**Computed maximum gap near the Fermi level and substitution energy for aluminium-doped crystals**

Using PBE+D3(BJ) as implemented in VASP 6.6.1, we obtain the maximum gap near the Fermi level and substitution energy of 6 aluminium-doped crystals, shown in the table.

```
crystal    crystal structure                                                                defect  max. gap near the Fermi level (eV)  substitution energy (eV)
SnS2               CdI2 type  Al-doped, −1.2% biaxial strain in the (0001) plane, cell of 27 atoms                               1.060                    -0.484
Ga3InSe3S               P3m1                                            Al-doped, cell of 32 atoms                               0.774                    -0.683
MoSeS                  P-6m2                                            Al-doped, cell of 24 atoms                               0.564                     2.829
GaInSe2                P-6m2                                            Al-doped, cell of 32 atoms                               0.482                    -0.230
Ga4TeSe3                P3m1                                            Al-doped, cell of 32 atoms                               0.446                    -0.010
PtSnSe2S2               P2/m                                            Al-doped, cell of 24 atoms                               0.345                    -0.886
```

With 1.060 eV, Al-doped SnS2 tops the table in maximum gap near the Fermi level, and Al-doped PtSnSe2S2 comes last with 0.345 eV. The maximum gap near the Fermi level and the substitution energy show no clear relation in this table.